Each of the 10 films with (010) faces below is given with its mean nearest-neighbour distance and surface energy. These were calculated with rigid-ion Morse in LAMMPS 22 Jul 2025.

```
crystal         crystal structure    film  mean nearest-neighbour distance (Å)  surface energy (J/m²)
SrCa4O5(010)                 C2/m   6.8 Å                                2.352                    1.3
ZrO2(010)                    Pnma   3.4 Å                                2.047                    1.8
SnO2(010)                    Pbca  14.5 Å                                1.994                    2.3
SrFeCuO3(010)                Amm2   5.9 Å                                1.949                    1.5
ZrGeO4(010)                  Cmmm  16.7 Å                                1.920                    2.2
Li2O(010)                    Pnma   4.6 Å                                1.919                    1.0
MgZn3O4(010)                 Amm2   7.8 Å                                1.894                    2.9
TiGeO4(010)                  Cmmm  12.9 Å                                1.865                    1.7
Sc2TiSiO7(010)                 Cm  13.2 Å                                1.754                    1.5
SiGeO4(010)                P2_1/c   6.5 Å                                1.677                    1.9
```

Of these crystals, MgZn3O4(010) has the highest surface energy, at 2.9 J/m². Li2O(010) has the lowest surface energy, at 1.0 J/m². No clear link between surface energy and mean nearest-neighbour distance appears in these data.